# Minimum direct gap, electron affinity and ionisation energy of films with (10-11) faces, computed values

All minimum direct gap, electron affinity and ionisation energy values for the 14 films with (10-11) faces below were calculated in the unnamed plane-wave code at the PBEsol level.

| crystal | crystal structure | film | minimum direct gap (eV) | electron affinity (eV) | ionisation energy (eV) |
|---|---|---|---|---|---|
| C(10-11) | R-3 | 4.0 Å, H-capped | 4.305 | 1.1 | 4.604 |
| KSbO3(10-11) | R-3 | 13.6 Å | 2.544 | 2.3 | 4.851 |
| SrMg2As2(10-11) | P-3m1 | 6.8 Å | 1.531 | 2.4 | 3.931 |
| SrTa2O6(10-11) | P-31m | 10.4 Å | 4.384 | 2.9 | 7.184 |
| CaSnO3(10-11) | R-3 | 13.6 Å | 2.198 | 3.0 | 5.113 |
| TiZnO3(10-11) | R-3 | 4.2 Å | 3.143 | 3.4 | 6.332 |
| MgGeO3(10-11) | R-3 | 8.2 Å | 2.406 | 3.5 | 5.903 |
| MgZn2N2(10-11) | P-3m1 | 5.1 Å | 0.289 | 3.6 | 3.803 |
| CaMg2Sb2(10-11) | P-3m1 | 7.1 Å | 1.086 | 3.8 | 4.900 |
| Si(10-11) | P6_3/mmc | 13.2 Å, H-capped | 0.896 | 3.9 | 4.494 |
| Zr2Ge4SO11(10-11) | – | 12 Å, S at the surface | 2.538 | 3.9 | 6.428 |
| BaCd2As2(10-11) | P-3m1 | 10.4 Å | 0.331 | 4.1 | 4.388 |
| GeBi2Te2Se2(10-11) | R-3m | 3.6 Å | 0.322 | 4.2 | 4.488 |
| Ag6TeO6(10-11) | R-3 | 10.0 Å | 0.363 | 5.3 | 5.556 |

There is a general tendency for the electron affinity to be smaller in crystals whose minimum direct gap is larger. The tendency does not hold for every pair. TiZnO3(10-11) has the larger minimum direct gap (3.143 eV against 1.531 eV for SrMg2As2(10-11)), yet its electron affinity of 3.4 eV is larger than that of SrMg2As2(10-11), at 2.4 eV.